This entry records distance to the site's neighbours, substitution energy and change in volume per atom for 11 point defects in crystals that contain magnesium. None of the values are measured: each comes from a SevenNet-l3i5 calculation in SevenNet 0.13.0.

```
crystal,crystal structure,defect,mean distance to neighbours (Å),substitution energy (eV),change in volume (%)
Sr2MgReO6,Fm-3m,"N-doped, cell of 40 atoms",1.967,2.979,0.4
MgAl2O4,R3m,"N-doped, cell of 28 atoms",2.018,6.099,0.9
MgZnO2,P3m1,"In-doped, −1.5% biaxial strain in the (0001) plane, cell of 36 atoms",2.088,3.330,1.3
Mg4ZnO5,R-3m,"N-doped, cell of 40 atoms",2.106,4.445,0.0
Mg2GeSnO6,R3,"In-doped, cell of 40 atoms",2.201,1.298,0.7
MgO,I4/mmm,"F-doped, −1.2% biaxial strain in the (001) plane, cell of 32 atoms",2.209,1.820,1.8
Mg4Se3S,Pm,"As-doped, cell of 32 atoms",2.516,2.247,1.0
MgGa3Ni4,R-3m,"In-doped, cell of 32 atoms",2.631,0.695,1.7
Mg2CdSeS2,Cmc2_1,"Sb-doped, cell of 36 atoms",2.728,3.296,2.0
MgGeP2,I-42d,"Te-doped, cell of 32 atoms",2.744,-0.004,2.3
MgTe,wurtzite,"Br-doped, −0.5% biaxial strain in the (0001) plane, cell of 36 atoms",2.935,-0.397,-0.2
```

There is a general tendency in the table for a larger distance to the site's neighbours to go with a lower substitution energy, although it does not hold for every pair. Sb-doped Mg2CdSeS2 goes against this: its distance to the site's neighbours is larger than that of In-doped Mg2GeSnO6 (2.728 Å against 2.201 Å), yet its substitution energy is higher (3.296 eV against 1.298 eV). The distance to the site's neighbours is largest for Br-doped MgTe (2.935 Å) and smallest for N-doped Sr2MgReO6 (1.967 Å).

Neutral defects throughout. The energies assume atoms are exchanged with the pure elements.